**Calculated product of resistivity and mean free path, Fermi velocity and formation energy for crystals of space group I4/mmm**

What you see in the table are the product of resistivity and mean free path, Fermi velocity and formation energy of 6 crystals of space group I4/mmm, calculated with PBE using Quantum ESPRESSO.

```
crystal  resistivity × mean free path (×10⁻¹⁶ Ω m²)  mean Fermi velocity (×10⁵ m/s)  formation energy (eV/atom)
Al2Co                                          15.0                           3.150                     −0.3938
ScCu2                                          13.7                           4.964                     −0.2684
ScAg2                                          16.3                           5.048                     −0.3172
ScAu2                                          16.2                           5.648                     −0.8380
HfAl3                                          15.4                           6.497                     −0.3910
Pt2Si                                          11.3                          10.456                     −0.7146
```

In this table there is no clear connection between the Fermi velocity and the product of resistivity and mean free path. The product of resistivity and mean free path is largest for ScAg2 (16.3 ×10⁻¹⁶ Ω m²) and smallest for Pt2Si (11.3 ×10⁻¹⁶ Ω m²). The product of resistivity and mean free path in ScCu2 13.7 ×10⁻¹⁶ Ω m², ScAg2 16.3 ×10⁻¹⁶ Ω m², ScAu2 16.2 ×10⁻¹⁶ Ω m², where one element steps down its group, neither increases nor decreases throughout.